Substitution energy and density of states near the Fermi level of point defects in crystals that contain zinc from calculation

For 11 point defects in crystals that contain zinc, the substitution energy and density of states near the Fermi level given in the table were obtained from PBEsol calculations performed with GPAW.

| crystal | crystal structure | defect | substitution energy (eV) | DOS within 0.4 eV of the Fermi level (states/eV per atom) |
|---|---|---|---|---|
| ZnNi2O4 | I4_1/a | In-doped, cell of 28 atoms | 0.2 | 0.51 |
| Zn11Ir2 | I-43m | Ni-doped, cell of 26 atoms | −0.1 | 0.25 |
| LuZnInNi | F-43m | Ga-doped, cell of 32 atoms | −0.1 | 0.41 |
| Li6ZnCd | R-3m | Mn-doped, cell of 32 atoms | 1.1 | 0.46 |
| ZnCu | CsCl type | Mg-doped, cell of 32 atoms | 0.1 | 0.26 |
| Li2ZnPd4Sn | R-3m | In-doped, cell of 32 atoms | −0.3 | 0.38 |
| ZnAlPt6 | P4/mmm | Ga-doped, cell of 32 atoms | 1.0 | 0.69 |
| Zn | fcc | Sn-doped, cell of 27 atoms | 0.6 | 0.29 |
| NbZn3 | Cu3Au type | Al-doped, cell of 32 atoms | −0.7 | 0.33 |
| Zn2C | rutile | Pt-doped, cell of 24 atoms | 0.4 | 0.16 |
| ZnSiBiAs | R3m | Sn-doped, cell of 28 atoms | 1.3 | 0.17 |

The density of states near the Fermi level does not follow the substitution energy in any evident way across this set. The highest density of states near the Fermi level in the table is found for Ga-doped ZnAlPt6, at 0.69 states/eV per atom, and the lowest for Pt-doped Zn2C, at 0.16 states/eV per atom. We treat the defects as neutral and give their energies for the exchange of atoms with the pure elements.